**Crystals that contain vanadium: Fermi velocity and density**

We calculate the Fermi velocity and density of 17 crystals that contain vanadium with LDA, using VASP 6.6.1, and collect the results in the table below.

| crystal | mean Fermi velocity (×10⁵ m/s) | density (g/cm³) |
|---|---|---|
| TaVGe (P3m1) | 3.409 | 10.7 |
| NbVN2 (P-6m2) | 3.323 | 7.6 |
| VB (rock salt) | 4.427 | 5.5 |
| TaVCN (P3m1) | 2.975 | 11.0 |
| VN (zinc blende) | 2.479 | 5.2 |
| VMn (CsCl type) | 5.326 | 7.9 |
| NbVCN (R3m) | 4.682 | 7.3 |
| VWC2 (Pmm2) | 3.115 | 11.2 |
| TiVCN (R3m) | 4.495 | 5.8 |
| VB (Cmcm) | 3.983 | 5.9 |
| TaVC2 (R-3m) | 5.056 | 10.9 |
| NbVC (P3m1) | 2.429 | 7.2 |
| ZrVSnC (P3m1) | 1.998 | 6.2 |
| VMoN2 (P-6m2) | 3.856 | 8.1 |
| VRe (CsCl type) | 5.339 | 14.7 |
| TiVIrMo (F-43m) | 3.011 | 11.6 |
| VMo3 (Immm) | 6.764 | 9.7 |

Of all crystals listed, VMo3 shows the highest Fermi velocity, at 6.764 ×10⁵ m/s, while ZrVSnC shows the lowest, at 1.998 ×10⁵ m/s. We find no clear connection between the density and the Fermi velocity of these crystals. TaVCN and TaVC2 have nearly the same density (11.0 g/cm³ and 10.9 g/cm³), but their Fermi velocity differs clearly (2.975 ×10⁵ m/s against 5.056 ×10⁵ m/s).